# Poisson's ratio, density and shear modulus for a set of crystals that contain hafnium

Please find below the Poisson's ratio, density and shear modulus of 12 crystals that contain hafnium, which I calculated with MACE-MPA-0 in MACE.

| crystal | Poisson's ratio | density (g/cm³) | shear modulus (GPa) |
|---|---|---|---|
| Hf2Nb2MoC5 (R-3m) | 0.2558 | 9.934 | 175.6 |
| Hf2GeSnO8 (Cmmm) | 0.2782 | 7.850 | 97.9 |
| Hf3TiB4 (Cmmm) | 0.2858 | 9.500 | 91.6 |
| Hf2SnPb3O9 (P3m1) | 0.2870 | 9.450 | 64.8 |
| HfTiSiSnO8 (Pmmm) | 0.2916 | 6.234 | 102.0 |
| HfMoCN (R3m) | 0.2964 | 11.311 | 114.2 |
| Hf3SnSe8 (P2) | 0.3080 | 6.941 | 19.5 |
| ZrHf2SnO8 (P1) | 0.3086 | 7.994 | 83.4 |
| Hf2TiNiSi4 (Pm) | 0.3334 | 7.857 | 54.3 |
| HfZn4SnO8 (F-43m) | 0.3488 | 6.768 | 48.4 |
| ZrHfTiNbO8 (Pm) | 0.3491 | 6.576 | 46.0 |
| HfTiMo2O8 (P2) | 0.3961 | 5.639 | 33.0 |

There is a general tendency for the Poisson's ratio to be lower where the shear modulus is higher. This does not hold for HfMoCN and Hf3TiB4. The shear modulus of HfMoCN is higher, at 114.2 GPa against 91.6 GPa, but its Poisson's ratio is higher, at 0.2964 against 0.2858. The Poisson's ratio ranges from 0.2558 for Hf2Nb2MoC5 to 0.3961 for HfTiMo2O8. Of the crystals in the table, 5 contain titanium. Their mean Poisson's ratio is 0.3312, while that of the others is 0.2975.